Computed with PET-OMat-S (UPET): formation energy and volume per atom for 8 crystals that contain aluminium.

| crystal | formation energy (eV/atom) | volume per atom (Å³) |
|---|---|---|
| Sc3Al4GaN8 (R-3m) | -1.308 | 9.78 |
| Al5GaN6 (P-6m2) | -1.159 | 10.21 |
| Sc4AlGaIn4N10 (Pm) | -0.744 | 11.65 |
| Al3Ga3AsN5 (Cm) | -0.676 | 12.76 |
| TiAl3Ni3W (R3m) | -0.292 | 13.48 |
| Ti2AlCo (P4/mmm) | -0.355 | 14.74 |
| Li5AlAgSn (R3m) | -0.265 | 17.18 |
| Al5BiP4 (I-4) | -0.440 | 22.77 |

At 22.77 Å³, the volume per atom of Al5BiP4 is the largest here. The volume per atom of Sc3Al4GaN8, 9.78 Å³, is the smallest. Where the volume per atom is larger, the formation energy is mostly higher as well. Al5BiP4 breaks the pattern relative to TiAl3Ni3W, with a larger volume per atom (22.77 Å³ vs 13.48 Å³) but a lower formation energy (-0.440 eV/atom vs -0.292 eV/atom). Averaged over the 4 crystals that contain gallium, the volume per atom is 11.10 Å³, against 17.04 Å³ for the rest.